Using GPAW 26.7.0 and SCAN, we calculated the band gaps for 17 crystals that contain magnesium, and the table shows the results. The atomic positions and cell shapes come from an earlier relaxation with PBEsol. Unlike the other properties, the mean atomic mass needs no calculation beyond simple arithmetic, since it comes straight from the formula.

| crystal | structure | band gap (eV) | mean atomic mass (u) |
|---|---|---|---|
| MgH2 | rutile | 4.320 | 9 |
| Mg2SeS | R3m | 3.388 | 40 |
| MgHgHF3 | Cmcm | 3.370 | 47 |
| Mg3ZnO4 | Pm-3m | 2.950 | 25 |
| Mg2ZnCdS4 | Pm | 2.590 | 44 |
| MgZnO2 | Pmc2_1 | 2.590 | 30 |
| MgGeO2 | Cmc2_1 | 2.243 | 32 |
| MgZn2Te3 | I-4m2 | 1.927 | 90 |
| Mg2ZnCdTe4 | Pm | 1.661 | 92 |
| MgCd2Te3 | I-4m2 | 1.608 | 105 |
| Mg3ZnS4 | Pm-3m | 0.540 | 33 |
| Mg3Cd | Cu3Au type | 0.000 | 46 |
| MgAu | CsCl type | 0.000 | 111 |
| MgInAg2 | Heusler | 0.000 | 89 |
| Mg2Pb | antifluorite | 0.000 | 85 |
| Lu2MgGa | Heusler | 0.000 | 111 |
| Mg3ZnSe4 | Pm-3m | 0.000 | 57 |

Down the group, the band gap drops steadily: Mg3ZnO4 2.950 eV, Mg3ZnS4 0.540 eV, Mg3ZnSe4 0.000 eV. Here band gap and mean atomic mass pull in opposite directions. Where the band gap is larger, the mean atomic mass is usually lower. Not every crystal fits. Mg2ZnCdTe4 has a band gap of 1.661 eV and Mg3Cd one of 0.000 eV, so the band gap of Mg2ZnCdTe4 is larger. Yet the mean atomic mass of Mg2ZnCdTe4 is higher: 92 u against 46 u.